## Computed density, volume per atom, Poisson's ratio and Debye temperature for crystals that contain selenium

These are calculated values, not measured ones: density, volume per atom, Poisson's ratio and Debye temperature for 11 crystals that contain selenium, computed with vdW-DF-cx using SIESTA 5.4.2.

```
crystal      structure  density (g/cm³)  volume per atom (Å³)  Poisson's ratio  elastic Debye temperature (K)
OsSnSe          Pmn2_1           10.681                 20.10           0.2333                         339.19
SeS                 C2            4.090                 22.54           0.2454                         253.91
Ca2SeS          P4/mmm            3.270                 24.27           0.2187                         391.62
Mg3Te2Se          Immm            4.556                 24.73           0.2189                         322.39
Sn2SeS            R-3m            5.546                 26.08           0.2588                         264.69
CdHgSeS           P3m1            6.588                 26.72           0.4078                         154.92
MgSe       zinc blende            3.167                 27.08           0.3472                         245.38
Sn2PbSe2S         P3m1            6.476                 27.12           0.2663                         241.44
Pb2SeS            R-3m            7.810                 27.93           0.2642                         215.45
PbSe         rock salt            8.077                 29.42           0.2616                         204.03
Cd4Te3Se         P-43m            5.795                 32.65           0.3936                         143.55
```

- The Poisson's ratio and the Debye temperature tend to move in opposite directions in this table.
- MgSe and PbSe go against this: the Poisson's ratio of MgSe is higher (0.3472 against 0.2616), yet its Debye temperature is higher (245.38 K against 204.03 K).
- Ca2SeS sits at the low end with a Poisson's ratio of 0.2187, and CdHgSeS at the high end with 0.4078.